I ran MACE-MPA-0+D3(BJ) calculations in MACE 0.3.16 for 12 crystals of space group C2/m, and the table gives the resulting formation energies. The mean atomic mass follows from the formula alone and was not calculated.

\begin{tabular}{lrr}
\hline
crystal & mean atomic mass (u) & formation energy (eV/atom) \\
\hline
Sr2ZrHfO6 & 54 & -3.5685 \\
Y2O3 & 45 & -3.7590 \\
ZrSeS & 67 & -1.5040 \\
Y2Sc3N5 & 38 & -1.9677 \\
GaTe & 99 & -0.3212 \\
SrCaO4 & 32 & -2.1855 \\
Al2Ga2GeO8 & 30 & -2.4884 \\
LiBiBr4 & 89 & -1.2931 \\
Bi2Sb2Te3Se3 & 128 & -0.2841 \\
Ba2LaTaO6 & 69 & -3.3300 \\
Zr3Se4S2 & 73 & -1.4528 \\
HfGe3O8 & 44 & -2.3029 \\
\hline
\end{tabular}

There is a general tendency for the formation energy to be higher in crystals whose mean atomic mass is higher, with some departures. An exception is Sr2ZrHfO6: its mean atomic mass (54 u) is higher than that of SrCaO4 (32 u), yet its formation energy (−3.5685 eV/atom) is lower than that of SrCaO4 (−2.1855 eV/atom). Ba2LaTaO6 and Y2Sc3N5 do not follow the tendency either. For Ba2LaTaO6 the mean atomic mass is higher (69 u, as opposed to 38 u for Y2Sc3N5), whereas its formation energy is lower, −3.3300 eV/atom compared with −1.9677 eV/atom.